None of the values below were measured. The distance to the site's neighbours and density of states near the Fermi level of these 9 point defects in crystals that contain indium were calculated with PBE+D3(BJ) in GPAW 26.7.0.

```
crystal	crystal structure	defect	mean distance to neighbours (Å)	DOS within 0.4 eV of the Fermi level (states/eV per atom)
In2Te3	R-3m	8.33% Bi	3.124	0.395
In2Sb2Te5Se	Cm	20% Bi	3.094	0.366
InSbTe3	R3m	8.33% Br	3.031	0.282
NbInTe2Se2	P2/m	25% I	3.015	0.447
In2BiF	P4/nmm	12.5% Se	2.899	0.282
Ga3InTe4	P3m1	Sn-doped, cell of 32 atoms	2.834	0.109
VInP2I2	P-6m2	Se-doped, cell of 24 atoms	2.698	0.534
VInP2Br2	P-6m2	12.5% Si	2.459	0.547
GaInAsN	Pmm2	25% Si, −2% biaxial strain in the (100) plane	2.423	0.169
```

No clear pattern links distance to the site's neighbours and density of states near the Fermi level among these crystals.